## Computed values of mean nearest-neighbour distance and density of states near the Fermi level for sheets that contain niobium

This table presents the mean nearest-neighbour distance and density of states near the Fermi level of 11 sheets that contain niobium. The values were computed with PBE+D3(BJ) using GPAW.

```
crystal	form	mean nearest-neighbour distance (Å)	DOS within 0.2 eV of the Fermi level (states/eV per atom)
NbBiCl	single layer	2.6975	0.55
NbSbSe4	single layer	2.6248	0.21
HfNbSe4	single layer	2.6228	0.43
ScNbSe4	2 layers	2.5945	0.17
NbSe2	turned 180°, Se over a hollow	2.5924	0.86
NbSnS4	2 layers	2.4745	0.44
NbS2	5 layers	2.4658	0.86
NbWMo2S8	single layer	2.4101	0.32
NbBrN	parallel, Br over Nb	2.2774	1.30
NbSeO	2 layers	2.2606	1.22
NbSO	turned 180°, O over a hollow	2.2146	1.20
```

A larger mean nearest-neighbour distance is usually accompanied by a lower density of states near the Fermi level in this table. An exception is NbBiCl compared with ScNbSe4. Its mean nearest-neighbour distance is larger: 2.6975 Å versus 2.5945 Å. Its density of states near the Fermi level is higher: 0.55 states/eV per atom versus 0.17 states/eV per atom.

The density of states near the Fermi level ranges from 0.17 states/eV per atom for ScNbSe4 to 1.30 states/eV per atom for NbBrN. Although the mean nearest-neighbour distance of ScNbSe4 (2.5945 Å) is close to that of NbSe2 (2.5924 Å), the two differ markedly in density of states near the Fermi level, with 0.17 states/eV per atom and 0.86 states/eV per atom.